Computed elastic constant C44 and shear modulus, crystals that contain copper

This data set lists the elastic constant C44 and shear modulus of 13 crystals that contain copper. All values were calculated with MACE-MPA-0 in MACE 0.3.16.

```
crystal,C44 (GPa),shear modulus (GPa)
Mn3Al5CdCu3 (P4mm),83,34
NiCu2Ag (P4mm),71,45
Co3Cu2Pt3 (R3m),62,81
FeNi4CuS8 (F-43m),45,48
LiTi4CuAg2 (P4mm),39,30
TaCo2Cu (P3m1),34,43
InCuAg2 (P3m1),28,19
Al3CuAg (P3m1),25,23
Lu2CuO4 (I4/mmm),17,55
AlCu2AgTe4 (I-42m),15,11
Ce2CuS4 (I4/mmm),9,22
CuSe (P4_2/mmc),4,9
AlInCu2S4 (P-3m1),4,15
```

Across the set, shear modulus ranges from 9 GPa for CuSe to 81 GPa for Co3Cu2Pt3. In most cases, the entries with a higher shear modulus are also those with a higher elastic constant C44.

One counter-example is Lu2CuO4, whose shear modulus of 55 GPa is higher than the 34 GPa of Mn3Al5CdCu3. Even so, its elastic constant C44 is lower, at 17 GPa compared with 83 GPa. Splitting the table, the 4 crystals that contain aluminium average 21 GPa in shear modulus, and the remainder 39 GPa.